A table of point defects in crystals that contain antimony and their maximum gap near the Fermi level and distance to the site's neighbours

Below you will find 14 point defects in crystals that contain antimony, each with its maximum gap near the Fermi level and distance to the site's neighbours. These numbers were calculated, not measured: the method is rev-vdW-DF2, and the program is VASP.

| crystal | crystal structure | defect | max. gap near the Fermi level (eV) | mean distance to neighbours (Å) |
|---|---|---|---|---|
| ScGeSbTe4 | R3m | Li-doped, cell of 28 atoms | 0.3 | 2.9288 |
| BiSb3Se6 | R3m | Mg-doped, cell of 30 atoms | 0.2 | 2.8039 |
| Bi2Sb2Te5Se | Cm | S-doped, cell of 30 atoms | 0.2 | 2.7753 |
| YGe2SbTe5 | P3m1 | Zn-doped, cell of 36 atoms | 0.8 | 3.1407 |
| GeSb2Te2Se2 | R3m | S-doped, cell of 28 atoms | 0.4 | 2.9605 |
| GeSb2S4 | R3m | Pb-doped, cell of 28 atoms | 0.2 | 2.9049 |
| Sb2Se3 | Pnma | Hg-doped, cell of 40 atoms | 0.7 | 2.7329 |
| GeBiSbS4 | R3m | Pb-doped, cell of 28 atoms | 0.3 | 2.9171 |
| GeBi3SbTe7 | P3m1 | I-doped, cell of 36 atoms | 0.3 | 3.2596 |
| GeBiSbSe4 | R3m | Pb-doped, cell of 28 atoms | 0.3 | 3.0070 |
| SbSeI | P2_1/c | As-doped, cell of 36 atoms | 1.1 | 2.7454 |
| BiSbTeSe2 | Cm | S-doped, cell of 30 atoms | 0.3 | 2.7500 |
| GeSb2Te2S2 | R3m | Pb-doped, cell of 28 atoms | 0.4 | 3.0454 |
| GeBi2Sb2Te7 | P3m1 | Pb-doped, cell of 36 atoms | 0.3 | 3.2120 |

The distance to the site's neighbours runs from 2.7329 Å for Hg-doped Sb2Se3 up to 3.2596 Å for I-doped GeBi3SbTe7. For this set of crystals, there is no clear link between the maximum gap near the Fermi level and the distance to the site's neighbours. Averaged over the 9 crystals that contain germanium, the distance to the site's neighbours is 3.0418 Å. Over all the others, it is 2.7615 Å.